Below you'll find 16 crystals with the fcc structure with their density and lattice parameter a. These are calculated values. The method was r2SCAN, run in VASP 6.6.1.

```
crystal	density (g/cm³)	a (Å)
Ta	16.1	4.211
S	3.3	4.008
Au	18.6	4.125
Na	1.0	5.297
Ru	12.3	3.790
Bi	11.1	4.999
I	6.0	5.211
W	18.8	4.022
Ni	9.2	3.469
Be	1.9	3.162
H	0.6	2.276
Ba	3.4	6.462
Hf	13.3	4.468
Cs	1.8	7.901
Yb	8.3	5.180
Co	9.2	3.489
```

Density and lattice parameter a don't seem to be related here in any clear way. W has the highest density in the table, at 18.8 g/cm³. H has the lowest, at 0.6 g/cm³.